### Results: density and formation energy for crystals of four elements

The table below lists the density and formation energy of 9 crystals of four elements, which I calculated with r2SCAN in VASP 6.6.1.

| crystal | structure | density (g/cm³) | formation energy (eV/atom) |
|---|---|---|---|
| GaBAsP | P3m1 | 4.6 | -0.05 |
| GaInBiAs | Pmm2 | 6.5 | -0.17 |
| CdAg2GeTe4 | I-42m | 5.9 | -0.21 |
| TiNbSi2Ge2 | F222 | 6.3 | -0.43 |
| HfTaSiC | R3m | 11.3 | -0.58 |
| Pd3Pt3Si2Ge | P-62m | 12.9 | -0.64 |
| ScTaCd2O6 | P4/mmm | 7.1 | -2.35 |
| TaNbW2O8 | Cmm2 | 9.2 | -2.44 |
| LaTaSn2O6 | R-3 | 7.1 | -2.50 |

Pd3Pt3Si2Ge has the highest density in the table, 12.9 g/cm³, and GaBAsP has the lowest density, 4.6 g/cm³. Sorting by formation energy roughly reverses the order by density, since higher formation energies tend to come with lower densities. Pd3Pt3Si2Ge and LaTaSn2O6 go against this. Pd3Pt3Si2Ge has the higher formation energy of the two, -0.64 eV/atom compared with -2.50 eV/atom, but its density, 12.9 g/cm³, is higher than the 7.1 g/cm³ of LaTaSn2O6. Among the entries, 3 crystals contain silicon. Their mean density is 10.2 g/cm³, while the others average 6.7 g/cm³.